# Band gap, electron affinity and ionisation energy in a set of sheets that contain selenium

All of the numbers in the following table come from calculations with LDA, run in CP2K. They give the band gap, electron affinity and ionisation energy of 7 sheets that contain selenium. The geometry of each crystal was taken from a previous relaxation, which used r2SCAN+D3(BJ) as its method.

| crystal | form | band gap (eV) | electron affinity (eV) | ionisation energy (eV) |
|---|---|---|---|---|
| GaSe | 2 layers | 1.4 | 4.13 | 5.5 |
| ScSiSe3 | 2 layers | 1.2 | 5.13 | 6.3 |
| AgBiP2Se6 | 4 layers | 1.1 | 4.42 | 5.5 |
| MoSeS | 3 layers | 1.0 | 4.17 | 5.2 |
| InSe | 3 layers | 0.7 | 4.95 | 5.6 |
| ZrSeS | single layer | 0.5 | 5.57 | 6.1 |
| ZrSn3Se8 | 2 layers | 0.2 | 5.99 | 6.2 |

- Of all the crystals listed, GaSe has the largest band gap (1.4 eV) and ZrSn3Se8 the smallest (0.2 eV).
- There is a clear inverse trend between the band gap and the electron affinity. On the whole, the crystals with a larger band gap show a smaller electron affinity.
- Not every pair follows the trend, however. ScSiSe3 has a larger band gap than MoSeS, with 1.2 eV compared with 1.0 eV, but its electron affinity of 5.13 eV is larger than the 4.17 eV of MoSeS.